### Calculated heat capacity at 300 K, Grüneisen parameter and volume per atom of crystals of space group I4_1/amd

The following table holds calculated heat capacity at 300 K, Grüneisen parameter and volume per atom for 14 crystals of space group I4_1/amd. VASP 6.6.1 was used with PBEsol for all of them.

```
crystal,isobaric heat capacity at 300 K (J/(K·mol of atoms)),Grüneisen parameter at 300 K,volume per atom (Å³)
AlAg,25,2.579,16.24
WB,19,1.932,10.28
NbAl,23,1.589,16.49
SrSi2,23,1.411,22.08
ZrCO4,15,1.034,9.34
CaWO4,19,0.858,14.98
CaCrO4,18,0.835,13.53
LaPO4,17,0.729,13.58
ZrSiO4,17,0.703,10.92
ZrTiO4,19,0.667,12.20
Ge2C,20,0.652,15.12
Ge2Sn,24,0.611,26.66
LaVO4,19,0.527,14.93
AuF,23,0.276,18.43
```

Ge2Sn has the largest volume per atom, with 26.66 Å³. ZrCO4 has the smallest, with 9.34 Å³. Crystals with a higher heat capacity at 300 K mostly have a larger volume per atom as well. Compare WB with LaPO4. WB has a heat capacity at 300 K of 19 J/(K·mol of atoms), LaPO4 one of 17 J/(K·mol of atoms). Still, WB has a smaller volume per atom, with 10.28 Å³ against 13.58 Å³. 3 crystals in the table contain zirconium. Their mean volume per atom is 10.82 Å³. The mean for the others is 16.57 Å³.